Crystals of space group P6/mmm that contain boron: phonon-limited resistivity at 300 K and lattice parameter c

The following table collects calculated values of the phonon-limited resistivity at 300 K and lattice parameter c for 7 crystals of space group P6/mmm that contain boron. Each value was obtained with PBEsol, as implemented in ABINIT.

```
crystal	resistivity from phonons at 300 K (μΩ cm)	c (Å)
VB2	7.30	2.99
AlB2	3.86	3.26
HfB2	5.09	3.45
ScB2	8.08	3.48
ZrB2	5.17	3.51
LuB2	9.31	3.64
YB2	12.81	3.82
```

The phonon-limited resistivity at 300 K ranges from 3.86 μΩ cm for AlB2 to 12.81 μΩ cm for YB2. The table shows a tendency for the lattice parameter c to grow as the phonon-limited resistivity at 300 K grows. The tendency does not hold for VB2 and HfB2: VB2 has the higher phonon-limited resistivity at 300 K, 7.30 μΩ cm against 5.09 μΩ cm, but a smaller lattice parameter c, 2.99 Å against 3.45 Å.